We calculated formation energy, Debye temperature, Poisson's ratio and bulk modulus for 13 crystals of space group Pc with MACE-MPA-0, using MACE 0.3.16. The table gives the results.

```
crystal     formation energy (eV/atom)  elastic Debye temperature (K)  Poisson's ratio  bulk modulus (GPa)
Si6GeSn4C                       0.1873                            265           0.3311                  59
Zn2SiGeSb4                      0.0139                            205           0.3332                  49
Zn2SiGeAs4                     -0.1842                            291           0.3134                  70
In4As3P                        -0.2441                            228           0.3245                  57
Zn2SiGeP4                      -0.2747                            403           0.2885                  81
Fe2GeSeS2                      -0.3598                            505           0.1849                 110
Zn2SiGeN4                      -0.5409                            645           0.2637                 180
ZrHf3Si4                       -0.8601                            437           0.2291                 158
Mg2SiGeN4                      -0.9378                            732           0.2524                 156
ZrVS4                          -0.9872                            338           0.3447                  84
Li2MgSnS4                      -1.0597                            298           0.2887                  34
Na2BeSiO4                      -2.5920                            655           0.2489                  89
TiNbO4                         -2.8198                            548           0.3125                 165
```

The highest formation energy is found for Si6GeSn4C and the lowest formation energy for TiNbO4, at 0.1873 eV/atom and -2.8198 eV/atom. Crystals with a higher formation energy mostly have a lower Debye temperature. An exception: the formation energy of Fe2GeSeS2 is higher than that of Li2MgSnS4 (-0.3598 eV/atom against -1.0597 eV/atom), whereas its Debye temperature is higher (505 K against 298 K). The 7 crystals that contain germanium have a mean formation energy of -0.2995 eV/atom, the others one of -1.4271 eV/atom.